## Calculated ionisation energy, minimum direct gap and mean nearest-neighbour distance for films that contain zinc

The table below gives the ionisation energy, minimum direct gap and mean nearest-neighbour distance of 13 films that contain zinc, calculated with PBE in VASP.

```
crystal	crystal structure	film	ionisation energy (eV)	minimum direct gap (eV)	mean nearest-neighbour distance (Å)
ZnHg2Te3(010)	Imm2	13.7 Å	5.0	0.5	2.73
MgZnCd2Te4(010)	Cm	9.2 Å	5.4	1.7	2.73
ZnCdHgTe3(010)	Imm2	4.6 Å	5.2	1.5	2.71
MgZnTe2(11-20)	P3m1	13.4 Å	5.5	1.9	2.69
ZnSb(010)	Pbca	7.8 Å	4.5	0.8	2.66
ZnCdTe2(11-20)	R3m	4.5 Å	5.4	2.1	2.65
MgZn4Te4Se(100)	Imm2	8.7 Å	5.4	1.6	2.60
Li5Zn7In2P7(110)	–	14 Å, In at the surface	3.9	0.9	2.49
Zn2CdSe3(010)	Imm2	12.5 Å	5.7	1.4	2.48
ZnCdHg2S4(010)	Cm	6.2 Å	5.8	1.4	2.42
Zn2CdS3(100)	Cmc2_1	5.9 Å	6.4	2.6	2.33
Mg3Zn2O5(100)	C2/m	17.5 Å	4.2	0.3	2.06
MgZnF4(100)	Cmmm	13.4 Å	9.0	4.4	2.00
```

As a rule, the crystals with a larger minimum direct gap also have a higher ionisation energy, though the rule is not strict. A counterexample is ZnCdTe2(11-20), which has a larger minimum direct gap than ZnCdHg2S4(010) (2.1 eV against 1.4 eV) and still an ionisation energy that is lower (5.4 eV against 5.8 eV). Here is a further case. Compare MgZnCd2Te4(010), whose minimum direct gap is 1.7 eV, with Zn2CdSe3(010), whose minimum direct gap is 1.4 eV. Although MgZnCd2Te4(010) has the larger minimum direct gap, its ionisation energy of 5.4 eV is lower than the 5.7 eV found for Zn2CdSe3(010).